# Computed formation energy and band gap for crystals that contain silicon

The table lists the formation energy and band gap of 9 crystals that contain silicon, calculated with PBEsol in VASP. The mean atomic mass is fixed by the formula of each crystal.

```json
[
  {"crystal": "BaSr2Al3Si3H3 (R3)", "formation energy (eV/atom)": -0.48, "mean atomic mass (u)": 40, "band gap (eV)": 0.50},
  {"crystal": "NiPt3SiGe3 (Pm)", "formation energy (eV/atom)": -0.53, "mean atomic mass (u)": 111, "band gap (eV)": 0.00},
  {"crystal": "Cd4SiSnO8 (C2/m)", "formation energy (eV/atom)": -1.53, "mean atomic mass (u)": 52, "band gap (eV)": 0.31},
  {"crystal": "MgZn3Si2Ge2N8 (P1)", "formation energy (eV/atom)": -0.73, "mean atomic mass (u)": 33, "band gap (eV)": 2.81},
  {"crystal": "Pt4Si3Ge (Pmc2_1)", "formation energy (eV/atom)": -0.67, "mean atomic mass (u)": 117, "band gap (eV)": 0.00},
  {"crystal": "SiPbO4 (Pmn2_1)", "formation energy (eV/atom)": -1.66, "mean atomic mass (u)": 50, "band gap (eV)": 0.32},
  {"crystal": "Nb3V3Si2 (R32)", "formation energy (eV/atom)": -0.42, "mean atomic mass (u)": 61, "band gap (eV)": 0.00},
  {"crystal": "ZrSi3Ge3C (Pmm2)", "formation energy (eV/atom)": 0.08, "mean atomic mass (u)": 51, "band gap (eV)": 0.00},
  {"crystal": "HfSi2GeO8 (C222)", "formation energy (eV/atom)": -2.60, "mean atomic mass (u)": 36, "band gap (eV)": 3.52}
]
```

Most crystals with a larger band gap show a lower mean atomic mass. The tendency does not hold for Cd4SiSnO8 and ZrSi3Ge3C. Although Cd4SiSnO8 has a larger band gap, 0.31 eV against 0.00 eV, its mean atomic mass of 52 u is higher than the 51 u of ZrSi3Ge3C.